For 8 films with (001) faces, the minimum direct gap, electron affinity and ionisation energy were calculated with HSE06, using Quantum ESPRESSO, and are given below. All crystals were taken in structures that had already been relaxed with PBE.

```
crystal,crystal structure,film,minimum direct gap (eV),electron affinity (eV),ionisation energy (eV)
CaBr2(001),–,"11 Å, Ca at the surface",5.23,1.91,7.1
SrS(001),rock salt,12.1 Å,3.55,1.62,5.2
AlPO4(001),P2_1,9.0 Å,5.44,3.70,9.1
LuN(001),rock salt,14.3 Å,1.17,2.67,3.8
CsCl(001),–,"11 Å, Cs at the surface",5.75,0.93,6.7
KBH4(001),F-43m,10.0 Å,6.89,0.69,7.6
ScN(001),rock salt,6.8 Å,1.17,2.89,4.1
Sr2Ca3Br10(001),–,"11 Å, Sr at the surface",5.09,1.67,6.8
```

Where the minimum direct gap was larger, the ionisation energy was usually higher too. CsCl(001) and CaBr2(001) went against this. With a minimum direct gap of 5.75 eV, CsCl(001) exceeded CaBr2(001), at 5.23 eV, yet the ionisation energy of CsCl(001) was 6.7 eV and thus lower than the 7.1 eV of CaBr2(001).